**Calculated band gap and volume per atom of crystals of space group Amm2 that contain lead**

The band gap and volume per atom of 8 crystals of space group Amm2 that contain lead in this table come from r2SCAN calculations in GPAW. Unlike the other columns, mean atomic mass needs no calculation beyond the formula. These results say nothing about whether every listed crystal can be made, and some have never existed outside of paper.

```json
[
  {"crystal": "SiGe6Pb", "band gap (eV)": 0.00, "mean atomic mass (u)": 83.88, "volume per atom (Å³)": 24.512},
  {"crystal": "Si3Ge2PbC2", "band gap (eV)": 0.00, "mean atomic mass (u)": 57.59, "volume per atom (Å³)": 17.189},
  {"crystal": "Pb7C", "band gap (eV)": 0.00, "mean atomic mass (u)": 182.80, "volume per atom (Å³)": 32.819},
  {"crystal": "Ba2TiPbO6", "band gap (eV)": 1.00, "mean atomic mass (u)": 62.57, "volume per atom (Å³)": 14.628},
  {"crystal": "Hf2SnPbO6", "band gap (eV)": 2.69, "mean atomic mass (u)": 77.89, "volume per atom (Å³)": 14.322},
  {"crystal": "PbZrO3", "band gap (eV)": 3.08, "mean atomic mass (u)": 69.28, "volume per atom (Å³)": 14.600},
  {"crystal": "ZrTiPb2O6", "band gap (eV)": 3.11, "mean atomic mass (u)": 64.95, "volume per atom (Å³)": 13.772},
  {"crystal": "CaHf2PbO6", "band gap (eV)": 3.74, "mean atomic mass (u)": 70.03, "volume per atom (Å³)": 13.679}
]
```

Where the band gap is larger, the volume per atom is usually smaller. The trend fails for PbZrO3 against Hf2SnPbO6. Band gap: 3.08 eV and 2.69 eV. Volume per atom: 14.600 Å³ and 14.322 Å³. So PbZrO3 has the larger band gap, yet its volume per atom is larger. Split by whether they contain oxygen, the crystals give mean band gap values of 2.72 eV (5 crystals) and 0.00 eV (the rest).